# Crystals of space group P3m1 and their calculated density and mean nearest-neighbour distance

Calculated density and mean nearest-neighbour distance for 11 crystals of space group P3m1 are given in the table. The calculations used r2SCAN+D3(BJ) as implemented in GPAW 26.7.0.

<table>
<tr><th>crystal</th><th>density (g/cm³)</th><th>mean nearest-neighbour distance (Å)</th></tr>
<tr><td>Al2PN</td><td>2.8</td><td>2.019</td></tr>
<tr><td>Al2SbP</td><td>3.5</td><td>2.445</td></tr>
<tr><td>AlGa3P4</td><td>3.7</td><td>2.361</td></tr>
<tr><td>GeSnSeS3</td><td>4.6</td><td>2.519</td></tr>
<tr><td>TiSn2Se3S3</td><td>4.9</td><td>2.580</td></tr>
<tr><td>AlIn2As3</td><td>5.1</td><td>2.532</td></tr>
<tr><td>AlGaInSb3</td><td>5.2</td><td>2.688</td></tr>
<tr><td>Ga3InTe4</td><td>5.5</td><td>2.610</td></tr>
<tr><td>CuI</td><td>6.0</td><td>2.593</td></tr>
<tr><td>Cd2HgSe3</td><td>6.4</td><td>2.644</td></tr>
<tr><td>HgPbTe2</td><td>7.2</td><td>2.889</td></tr>
</table>

There is a general tendency for the mean nearest-neighbour distance to be larger in crystals whose density is higher, with some departures. One departure from the trend: CuI has a higher density than AlGaInSb3 (6.0 g/cm³ versus 5.2 g/cm³), while its mean nearest-neighbour distance is smaller (2.593 Å versus 2.688 Å). Of the crystals listed, 3 contain phosphorus. Their mean density is 3.3 g/cm³, while the others have a mean of 5.6 g/cm³.